The table below collects the net spin moments per atom for 8 crystals of space group C2/c, computed with r2SCAN in the unnamed code. Before any of these calculations, the crystal structures had been relaxed with PBEsol, which is another method. Keep in mind that the mean atomic mass is not an output of the calculations, because the formula fixes it.

| crystal | net moment per atom (μB) | mean atomic mass (u) |
|---|---|---|
| AlCo2Cu | 0.77 | 52.10 |
| Mn2ZnS3 | 1.65 | 45.24 |
| Fe4B3 | 1.14 | 36.54 |
| LiMn2O3 | 1.50 | 27.47 |
| Cr2F5 | 1.00 | 28.43 |
| NiPt3 | 0.47 | 160.98 |
| CoCu3 | 0.45 | 62.39 |
| Co4B3 | 0.50 | 38.31 |

If we look down the net spin moment per atom column, Mn2ZnS3 has the largest net spin moment per atom, 1.65 μB, while CoCu3 has the smallest net spin moment per atom, 0.45 μB. Most of the time, the crystal with the larger net spin moment per atom is the one with the lower mean atomic mass. Take Mn2ZnS3 and Cr2F5, though. The net spin moment per atom of Mn2ZnS3 is larger, 1.65 μB to 1.00 μB, but its mean atomic mass, at 45.24 u, is higher than the 28.43 u of Cr2F5.